What follows is a table of 13 films that contain cobalt. The mean nearest-neighbour distance and surface energy in it were calculated at the PET-OMat-S level with UPET 0.3.1.

| crystal | crystal structure | film | mean nearest-neighbour distance (Å) | surface energy (J/m²) |
|---|---|---|---|---|
| Fe5Co2(110) | C2/m | 11.5 Å | 2.4241 | 2.64 |
| CoNi4(001) | C2/m | 5.2 Å | 2.4050 | 2.44 |
| ZrHfCo4Si4(010) | C2/m | 7.4 Å | 2.3426 | 2.43 |
| FeCoNi(11-20) | P3m1 | 5.0 Å | 2.3823 | 2.36 |
| Fe2Co2NiPt(010) | Amm2 | 7.3 Å | 2.4914 | 2.32 |
| CoRh(11-20) | R-3m | 5.2 Å | 2.5032 | 2.31 |
| CoNiCu(100) | C2/m | 12.2 Å | 2.4606 | 2.22 |
| Fe3CoNi2(110) | Pmmm | 4.1 Å | 2.3736 | 2.11 |
| FeCoPd(100) | I4mm | 7.2 Å | 2.4278 | 1.89 |
| CoCu2Ag(11-20) | P3m1 | 7.8 Å | 2.4725 | 1.17 |
| CoNiSi2(110) | Pmm2 | 8.7 Å | 2.3145 | 1.16 |
| Al3Co(111) | Cu3Au type | 6.5 Å | 2.5887 | 0.89 |
| CoNiAs2(11-20) | P-3m1 | 3.6 Å | 2.3095 | 0.53 |

Sorting by surface energy doesn't put the mean nearest-neighbour distance values in any recognisable order for this table.